Calculated values of Debye temperature and elastic constant C12 follow for 11 crystals of space group I-4. Method: SevenNet-0. Program: SevenNet 0.13.0. The mean atomic mass comes from the formula, not from the calculations.

| crystal | elastic Debye temperature (K) | mean atomic mass (u) | C12 (GPa) |
|---|---|---|---|
| SiGeSn2O8 | 407.27 | 39 | 196.3 |
| YTaSiGeO8 | 454.78 | 42 | 192.9 |
| Lu2NbVO8 | 326.05 | 52 | 134.4 |
| YV2InO8 | 397.94 | 36 | 121.0 |
| Zn4SiGeO8 | 417.19 | 35 | 103.7 |
| WPb2TeO8 | 209.84 | 71 | 64.6 |
| Ca2WTeO8 | 278.02 | 43 | 61.1 |
| BeMoO4 | 387.39 | 28 | 48.7 |
| CuAgHgSnTe4 | 123.77 | 125 | 37.6 |
| In5As4P | 204.10 | 90 | 31.8 |
| MgGa2Te4 | 150.67 | 96 | 16.7 |

The elastic constant C12 ranges from 16.7 GPa for MgGa2Te4 to 196.3 GPa for SiGeSn2O8. A higher elastic constant C12 tends to go with a higher Debye temperature, though not in every case. Lu2NbVO8 goes against this. Its elastic constant C12 is higher than that of Zn4SiGeO8 (134.4 GPa against 103.7 GPa), yet its Debye temperature is lower (326.05 K against 417.19 K). Taking the 3 crystals that contain germanium, the elastic constant C12 averages 164.3 GPa, against 64.5 GPa for the remainder.